**How films that contain antimony compare in work function and density of states near the Fermi level**

For 13 films that contain antimony, we calculated the work function and density of states near the Fermi level. The calculations used PBEsol and were carried out in GPAW.

```
crystal            crystal structure                     film  work function (eV)  DOS within 0.2 eV of the Fermi level (states/eV per atom)
Sc2Sb(101)                         –   7 Å, Sc at the surface               2.565                                                        1.3
LaSb(110)                  rock salt                    6.8 Å               3.528                                                        0.6
NaZnSb(100)                        –  11 Å, Na at the surface               3.559                                                        0.1
ScTiFe2Sb2(110)                    –   8 Å, Sc at the surface               3.721                                                        1.0
AlInSbAs(11-20)                  R3m                    7.8 Å               4.013                                                        0.3
Hf2Ge2BiSb(100)                    –   8 Å, Bi at the surface               4.070                                                        0.6
Be5Sn5Bi4Sb6(110)                  –  11 Å, Bi at the surface               4.208                                                        0.1
CaCo2SbAs(101)                     –   7 Å, Sb at the surface               4.447                                                        0.8
VGe2Sb(11-20)                    R3m                    3.6 Å               4.592                                                        0.7
BiSbTe4(010)                    C2/m                    6.9 Å               4.688                                                        0.6
CoNiSbAs(11-20)                 P3m1                    5.6 Å               4.725                                                        0.6
CuAuSb(010)                     Pmm2                   10.5 Å               4.811                                                        0.4
ZnSiSb2(11-20)                   R3m                    6.4 Å               4.817                                                        0.5
```

In this table, the work function and the density of states near the Fermi level show no clear relation. The work function barely separates LaSb(110) (3.528 eV) from NaZnSb(100) (3.559 eV). The density of states near the Fermi level does, at 0.6 states/eV per atom and 0.1 states/eV per atom.